**Films with (11-20) faces that contain tellurium: surface energy and mean nearest-neighbour distance**

Calculations with PET-OMAD-S in UPET were performed for 10 films with (11-20) faces that contain tellurium, and the resulting surface energy and mean nearest-neighbour distance are collected in the table below.

```
crystal             crystal structure   film  surface energy (J/m²)  mean nearest-neighbour distance (Å)
Sn2TeS(11-20)                    R-3m  8.5 Å                   0.27                                 2.73
SnPbTeSe(11-20)                   R3m  6.6 Å                   0.48                                 2.82
Pb2TeSe(11-20)                   R-3m  8.8 Å                   0.32                                 2.91
GeSnTe2(11-20)                   C2/m  4.3 Å                   0.26                                 2.80
AgInTe2(11-20)                    R3m  4.6 Å                   0.20                                 2.71
Zn2TeSe(11-20)                   P3m1  4.2 Å                   0.25                                 2.42
Zn4HgTe2Se3(11-20)                R3m  8.3 Å                   0.21                                 2.48
MgHg2Te2S(11-20)                 P3m1  8.9 Å                   0.17                                 2.60
SrCaTeS(11-20)                    R3m  6.6 Å                   0.72                                 2.88
Zn3Te2Se(11-20)                  P3m1  8.5 Å                   0.30                                 2.50
```

Crystals with a larger mean nearest-neighbour distance mostly have a higher surface energy as well. MgHg2Te2S(11-20) and Zn2TeSe(11-20) run against this tendency. Although MgHg2Te2S(11-20) has the larger mean nearest-neighbour distance (2.60 Å, compared with 2.42 Å for Zn2TeSe(11-20)), its surface energy of 0.17 J/m² is lower than the 0.25 J/m² of Zn2TeSe(11-20).

Similarly, the tendency is not reproduced in the comparison of GeSnTe2(11-20) with Zn3Te2Se(11-20). Of the two, GeSnTe2(11-20) has the larger mean nearest-neighbour distance (2.80 Å, compared with 2.50 Å for Zn3Te2Se(11-20)), while its surface energy (0.26 J/m²) is lower than that of Zn3Te2Se(11-20) (0.30 J/m²). In this set, the surface energy is highest for SrCaTeS(11-20) and lowest for MgHg2Te2S(11-20), with values of 0.72 J/m² and 0.17 J/m².